# Calculated substitution energy, distance to the site's neighbours and density of states near the Fermi level for point defects in crystals that contain cobalt

Using VASP with r2SCAN, substitution energy, distance to the site's neighbours and density of states near the Fermi level were calculated for 11 point defects in crystals that contain cobalt. The table gives the results.

| crystal | crystal structure | defect | substitution energy (eV) | mean distance to neighbours (Å) | DOS within 0.4 eV of the Fermi level (states/eV per atom) |
|---|---|---|---|---|---|
| ScCo3B2 | P6/mmm | Mg-doped, cell of 36 atoms | 1.8 | 2.847 | 0.6 |
| Al5Co2 | P6_3/mmc | Pb-doped, cell of 28 atoms | 3.7 | 2.697 | 0.3 |
| Nb4CoP | P4/mcc | As-doped, cell of 24 atoms | 0.9 | 2.665 | 0.8 |
| CoSi2 | fluorite | In-doped, cell of 48 atoms | 3.9 | 2.624 | 0.3 |
| CoNiSi4 | R-3m | Ge-doped, cell of 24 atoms | 0.8 | 2.544 | 0.2 |
| FeCo2Si | Heusler | Al-doped, cell of 32 atoms | 1.8 | 2.499 | 0.5 |
| YGa5Co | P4/mmm | Ni-doped, cell of 28 atoms | -0.2 | 2.471 | 0.3 |
| TaCo2 | cubic Laves | Mo-doped, cell of 24 atoms | 0.5 | 2.459 | 1.0 |
| CrCo2Si | Heusler | Fe-doped, cell of 32 atoms | -0.5 | 2.398 | 0.4 |
| AlCo | CsCl type | Si-doped, cell of 32 atoms | 0.2 | 2.392 | 0.5 |
| Co9S8 | Fm-3m | Mn-doped, cell of 34 atoms | 0.3 | 2.277 | 0.5 |

- At 2.847 Å, the distance to the site's neighbours of Mg-doped ScCo3B2 is the largest in the set, while Mn-doped Co9S8 sits at the bottom with 2.277 Å.
- A larger distance to the site's neighbours tends to come with a higher substitution energy in this set.
- Compare Mg-doped ScCo3B2 with In-doped CoSi2. The distance to the site's neighbours of Mg-doped ScCo3B2 is 2.847 Å, that of In-doped CoSi2 2.624 Å, and yet the substitution energy of Mg-doped ScCo3B2 (1.8 eV) is lower than that of In-doped CoSi2 (3.9 eV).

Neutral defects only. Atoms are exchanged with the pure elements in computing the energies.